The mean nearest-neighbour distance and formation energy in this table come from optB88-vdW calculations in CP2K 2026.2 and cover 9 crystals of space group C2/m that contain nitrogen.

```
crystal     mean nearest-neighbour distance (Å)  formation energy (eV/atom)
Sc5In2N7                                 2.2406                     −1.4975
Ti3CN2                                   2.1197                     −1.7159
Zr3CN2                                   2.2969                     −1.7564
Hf3Ti2WN6                                2.1823                     −1.7705
Hf3Ti2MoN6                               2.1653                     −1.8229
Hf3CN2                                   2.2508                     −1.8654
Hf3Ti2TaN6                               2.1887                     −1.9436
Hf3Ti2NbN6                               2.1831                     −1.9455
ZrHf3Ti2N6                               2.1794                     −2.0694
```

In this set, mean nearest-neighbour distance and formation energy do not seem to be related in any clear way. In the series Ti3CN2 2.1197 Å, Zr3CN2 2.2969 Å, Hf3CN2 2.2508 Å, only one element changes, moving down its group, but the mean nearest-neighbour distance neither rises nor falls all the way.